This table contains calculated values of mean nearest-neighbour distance and band gap for 9 single layers. All calculations were done in VASP using SCAN.

\begin{tabular}{lrr}
\hline
crystal & mean nearest-neighbour distance (Å) & band gap (eV) \\
\hline
ZnHgBr4 & 2.65 & 2.249 \\
SnS2 & 2.57 & 1.946 \\
GaN & 1.84 & 2.617 \\
BN & 1.44 & 5.218 \\
Si & 2.23 & 0.000 \\
HfBrN & 2.36 & 2.296 \\
Mo2Te3Se & 2.62 & 1.302 \\
AlN & 1.79 & 3.427 \\
GaInSeS & 2.50 & 2.175 \\
\hline
\end{tabular}

Of all crystals in the table, ZnHgBr4 has the largest mean nearest-neighbour distance, at 2.65 Å. BN has the smallest, at 1.44 Å. The mean nearest-neighbour distance and the band gap tend to change in opposite directions: crystals with a larger mean nearest-neighbour distance mostly have a smaller band gap. ZnHgBr4 has a larger mean nearest-neighbour distance than Si (2.65 Å against 2.23 Å), but its band gap is larger (2.249 eV against 0.000 eV).